Elastic constant C33 and density in crystals that contain lithium

For 8 crystals that contain lithium, the elastic constant C33 and density were calculated with PET-OMat-S using UPET, and the results are collected in the following table.

```
crystal	C33 (GPa)	density (g/cm³)
LiAlS2 (R3m)	51.53	2.0
Li4BrCl3 (R-3m)	60.71	2.5
LiYS2 (R-3m)	71.50	3.3
LiSnBO4 (I-4)	100.33	4.1
Li2MoGeO6 (R-3)	275.52	4.7
Li2FeP2Te6 (P312)	31.38	5.1
LiVTe2 (R-3m)	43.81	5.5
NaLiHfWO6 (R3)	214.10	6.8
```

The density does not follow the elastic constant C33 in any evident way here.